Computed band gaps of crystals that contain nitrogen

We compute the band gaps of 7 crystals that contain nitrogen with PBEsol, using ABINIT, and collect the results in the table. Unlike the other columns, the mean atomic mass depends only on the formula.

```
crystal,structure,band gap (eV),mean atomic mass (u)
ZrN,NiAs type,0.000,52.6
AlIn3P2N2,P3m1,0.000,57.7
Y3GaN4,P3m1,0.864,49.1
Hf3Si3N8,P-6,2.263,52.3
HfTiN2,P-6m2,0.000,63.6
Al7GaN8,Cmmm,3.369,23.2
YSc2InN4,P1,0.715,43.7
```

Crystals with a higher mean atomic mass mostly have a smaller band gap. Hf3Si3N8 and YSc2InN4 run against this tendency: Hf3Si3N8 has the higher mean atomic mass of the two (52.3 u against 43.7 u), yet its band gap, 2.263 eV, is larger than that of YSc2InN4, 0.715 eV. A mean atomic mass of 52.6 u for ZrN and 52.3 u for Hf3Si3N8 puts the two close together, but the band gap sets them apart: 0.000 eV against 2.263 eV.